The table below lists the formation energy, elastic constant C44 and linear thermal expansion coefficient at 300 K of 9 crystals that contain iodine, as calculated with PBEsol in VASP.

<table>
<tr><th>crystal</th><th>formation energy (eV/atom)</th><th>C44 (GPa)</th><th>linear thermal expansion at 300 K (×10⁻⁶/K)</th></tr>
<tr><td>RbI (CsCl type)</td><td>−1.622</td><td>5.8</td><td>53.8</td></tr>
<tr><td>K2IBr (P4/mmm)</td><td>−1.719</td><td>4.0</td><td>44.6</td></tr>
<tr><td>CsRbI2 (P4/mmm)</td><td>−1.657</td><td>6.6</td><td>41.7</td></tr>
<tr><td>NaIO4 (I4_1/a)</td><td>−0.770</td><td>14.3</td><td>36.1</td></tr>
<tr><td>K3IO (Pm-3m)</td><td>−1.335</td><td>12.6</td><td>30.7</td></tr>
<tr><td>LiIO3 (P6_3)</td><td>−1.121</td><td>23.5</td><td>29.0</td></tr>
<tr><td>Ca2AsI (R-3m)</td><td>−1.498</td><td>19.4</td><td>20.0</td></tr>
<tr><td>Ca2PI (R-3m)</td><td>−1.509</td><td>20.9</td><td>18.5</td></tr>
<tr><td>Ba2CuIO2 (R-3m)</td><td>−2.051</td><td>13.8</td><td>11.6</td></tr>
</table>

Crystals with a larger linear thermal expansion coefficient at 300 K tend, on the whole, to have a lower elastic constant C44. LiIO3 departs from this trend. Its linear thermal expansion coefficient at 300 K is larger than that of Ba2CuIO2 (29.0 ×10⁻⁶/K against 11.6 ×10⁻⁶/K), yet its elastic constant C44 is higher (23.5 GPa against 13.8 GPa). The elastic constant C44 ranges from 4.0 GPa for K2IBr to 23.5 GPa for LiIO3.